**On the mean nearest-neighbour distance, longitudinal speed of sound and elastic constant C11 of crystals that contain tellurium**

For 12 crystals that contain tellurium, the mean nearest-neighbour distance, longitudinal speed of sound and elastic constant C11 were calculated with MACE-MPA-0 in MACE 0.3.16, and the results are collected in the following table.

| crystal | mean nearest-neighbour distance (Å) | longitudinal speed of sound (km/s) | C11 (GPa) |
|---|---|---|---|
| Ba2TiTe4 (I4/mmm) | 2.970 | 3.24 | 60.1 |
| Hg6TeSe2S3 (P3m1) | 2.654 | 2.85 | 63.5 |
| Ge4TeSe3 (R3m) | 2.688 | 3.16 | 70.9 |
| Zn3Te2Se (P3m1) | 2.586 | 3.78 | 81.6 |
| BaTe (rock salt) | 3.541 | 3.36 | 72.8 |
| Ba2Te3 (I4_1md) | 3.212 | 2.84 | 58.8 |
| MgSnTeS (P4/mmm) | 2.914 | 4.01 | 89.9 |
| Ga3CuP2Te2 (P-4m2) | 2.468 | 4.43 | 101.7 |
| CdTe (wurtzite) | 2.880 | 3.00 | 49.8 |
| Zn3TeO6 (R3) | 1.987 | 5.60 | 246.7 |
| Y2PTe2O (P-3m1) | 2.659 | 4.40 | 104.2 |
| CrCoTeSe (P3m1) | 2.599 | 3.90 | 115.3 |

The values of the longitudinal speed of sound extend from 2.84 km/s, obtained for Ba2Te3, up to 5.60 km/s, obtained for Zn3TeO6. As a rule, though not without exceptions, the crystals with the higher elastic constants C11 are also those with the higher longitudinal speeds of sound.

The tendency does not hold for CrCoTeSe and Ga3CuP2Te2. Here CrCoTeSe has the higher elastic constant C11 (115.3 GPa, against 101.7 GPa for Ga3CuP2Te2), but its longitudinal speed of sound, 3.90 km/s, is lower than the 4.43 km/s found for Ga3CuP2Te2. Averaged over the 3 crystals that contain barium, the longitudinal speed of sound amounts to 3.15 km/s. For the rest of the table the corresponding mean is 3.90 km/s.